For 8 crystals of space group Imm2, the following table gives the band gaps. These values come from calculations with PBE, carried out in FLEUR MaX-R8.1. Before these calculations, the crystal structures had been relaxed with a different method, namely PBEsol. The mean atomic mass requires no calculation of the crystal at all, since it follows from the formula.

| crystal | mean atomic mass (u) | band gap (eV) |
|---|---|---|
| AlGaInSb3 | 96 | 0.24 |
| MgHg2Te2S | 119 | 0.00 |
| AlGaInN3 | 42 | 1.21 |
| Hf3Ti | 146 | 0.00 |
| AlGaInP3 | 51 | 1.52 |
| HfTiSi2O8 | 34 | 1.90 |
| SnPb2C3 | 95 | 0.00 |
| AlGaInAs3 | 73 | 0.52 |

No simple group trend appears in AlGaInN3 1.21 eV, AlGaInP3 1.52 eV, AlGaInAs3 0.52 eV, AlGaInSb3 0.24 eV: as one element moves down its group, the band gap goes up at some steps and down at others. As a tendency, the crystals whose mean atomic mass is higher show a smaller band gap, even if a few do not fit. A counterexample is provided by AlGaInSb3, whose mean atomic mass of 96 u is higher than the 95 u of SnPb2C3, while its band gap (0.24 eV) is nevertheless larger than the 0.00 eV of SnPb2C3.

As a rule, band gaps obtained with PBE come out smaller than measured values. These calculations cannot tell us whether each of the crystals can be made, and some of them have so far existed only on paper.